# Crystals of four elements: elastic constant C12, shear modulus, longitudinal speed of sound and maximum zone-centre phonon frequency without LO shift

Using UPET and PET-MAD-S 1.6, I worked out the elastic constant C12, shear modulus, longitudinal speed of sound and maximum zone-centre phonon frequency without LO shift of 10 crystals of four elements. The results are gathered in the table.

| crystal | C12 (GPa) | shear modulus (GPa) | longitudinal speed of sound (km/s) | max. phonon at Γ, no LO shift (cm⁻¹) |
|---|---|---|---|---|
| Zr2Ti2CN3 (R-3m) | 143 | 162.70 | 8.64 | 619.8 |
| Ta2Nb2WC5 (R-3m) | 146 | 136.02 | 6.05 | 627.0 |
| TaMoSiC (R3m) | 137 | 90.18 | 5.78 | 644.9 |
| TaRuWC (P-6m2) | 143 | 119.84 | 5.41 | 659.6 |
| YSc2InAs4 (I4/mmm) | 34 | 39.77 | 4.86 | 232.4 |
| Al3Ga2InSb6 (P31m) | 34 | 26.93 | 4.17 | 314.1 |
| Mg3Pb5SeS7 (R3m) | 39 | 32.83 | 4.10 | 316.5 |
| NaTlGeF6 (F-43m) | 22 | 16.39 | 3.42 | 601.6 |
| Cs2ScAgCl6 (P4/mmm) | 18 | 12.61 | 3.33 | 360.3 |
| Na2InBr2Cl (P3m1) | 13 | 10.59 | 3.20 | 197.6 |

- Of all the crystals in the table, TaRuWC has the highest maximum zone-centre phonon frequency without LO shift, 659.6 cm⁻¹. The lowest maximum zone-centre phonon frequency without LO shift, 197.6 cm⁻¹, belongs to Na2InBr2Cl.
- Crystals with a higher elastic constant C12 mostly turn out to have a higher maximum zone-centre phonon frequency without LO shift as well.
- The tendency does not hold for YSc2InAs4 compared with Cs2ScAgCl6. Although the elastic constant C12 of YSc2InAs4 is higher (34 GPa against 18 GPa), its maximum zone-centre phonon frequency without LO shift, 232.4 cm⁻¹, is lower than the 360.3 cm⁻¹ of Cs2ScAgCl6.
- On average, the maximum zone-centre phonon frequency without LO shift is 637.8 cm⁻¹ for the 4 crystals that contain carbon and 337.1 cm⁻¹ for the rest.